# Volume per atom and density for a set of crystals that contain tungsten

For 13 crystals that contain tungsten, the volume per atom and density given below were obtained from r2SCAN calculations carried out in the unnamed plane-wave code. The mean atomic mass is not a result of the calculations but follows directly from the chemical formula.

```
crystal    structure  volume per atom (Å³)  density (g/cm³)  mean atomic mass (u)
TlW2     cubic Laves                 18.83            16.82                 190.7
Ta2W          P6/mmm                 17.43            17.33                 181.9
InW2          P6/mmm                 17.87            14.95                 160.8
WTe2        P6_3/mmc                 27.18             8.94                 146.3
WSe        CsCl type                 17.66            12.36                 131.4
ZnW            Fd-3m                 15.01            13.79                 124.6
WSe2        P6_3/mmc                 21.78             8.69                 113.9
WGe2           Fm-3m                 18.71             9.74                 109.7
WO         NiAs type                 10.76            15.42                  99.9
WC          wurtzite                 12.55            12.96                  97.9
WC           WC type                 10.43            15.59                  97.9
WS2      cubic Laves                 14.65             9.37                  82.7
WB3            Fm-3m                  8.94            10.04                  54.1
```

A higher mean atomic mass is, for most entries, accompanied by a larger volume per atom. The trend does not hold for Ta2W and WSe2. Although the mean atomic mass of Ta2W, 181.9 u, is higher than that of WSe2, 113.9 u, the volume per atom of Ta2W (17.43 Å³) is smaller than that of WSe2 (21.78 Å³). With 27.18 Å³, WTe2 has the largest volume per atom of all entries, whereas the volume per atom of WB3, 8.94 Å³, is the smallest.